Densities for crystals of two elements

The table gives densities for 9 crystals of two elements, calculated with PBE in the unnamed plane-wave code. The mean atomic mass comes from the formula, not from the calculations.

```
crystal   structure  mean atomic mass (u)  density (g/cm³)
Li2Sc          Pccm                  19.6              1.4
FeS2           Pbca                  40.0              3.7
BeTe       P4_12_12                  68.3              5.0
TlCl      CsCl type                 119.9              6.7
MoS       CsCl type                  64.0              7.8
PtGe3    Cu3Au type                 103.2              9.6
WPb3       P6_3/mmc                 201.4             13.0
Pt3Te    Cu3Au type                 178.2             16.8
Ir4W         P4/mmm                 190.5             18.0
```

Of the crystals listed, Ir4W has the highest density (18.0 g/cm³). The lowest belongs to Li2Sc (1.4 g/cm³). On the whole, the mean atomic mass is higher where the density is higher.

Not every pair follows the tendency. MoS has a higher density than BeTe (7.8 g/cm³ and 5.0 g/cm³), but its mean atomic mass is lower (64.0 u and 68.3 u). More room per atom makes BeTe less dense than MoS: 22.73 Å³, compared with 13.58 Å³. That outweighs the greater mean atomic mass of BeTe, since density is mean atomic mass divided by volume per atom.